## Crystals that contain indium compared by minimum direct gaps

We calculated the minimum direct gaps for 8 crystals that contain indium, using revPBE in Quantum ESPRESSO 7.5, and collected the results in the table that follows. The geometries used here come from an earlier relaxation with PBEsol. We didn't calculate the mean atomic mass. You can read it off the chemical formula.

| crystal | structure | mean atomic mass (u) | minimum direct gap (eV) |
|---|---|---|---|
| ScInN2 | R-3m | 46.95 | 2.6 |
| Sc2InN3 | Immm | 41.13 | 1.7 |
| Y2In3N5 | R-3m | 59.23 | 1.4 |
| In4BrCl3 | P4/mmm | 80.69 | 0.9 |
| Sc3InN4 | I4/mmm | 38.21 | 0.8 |
| AlIn2As3 | Imm2 | 80.23 | 0.4 |
| AlInSbP | Pmm2 | 73.63 | 0.4 |
| YScGaInN4 | P2/m | 46.80 | 0.3 |

Of all the crystals here, the minimum direct gap is largest for ScInN2 (2.6 eV) and smallest for YScGaInN4 (0.3 eV). As far as this table goes, the minimum direct gap and the mean atomic mass have no clear connection. The mean minimum direct gap is 1.4 eV for the 5 crystals that contain nitrogen and 0.6 eV for all the rest.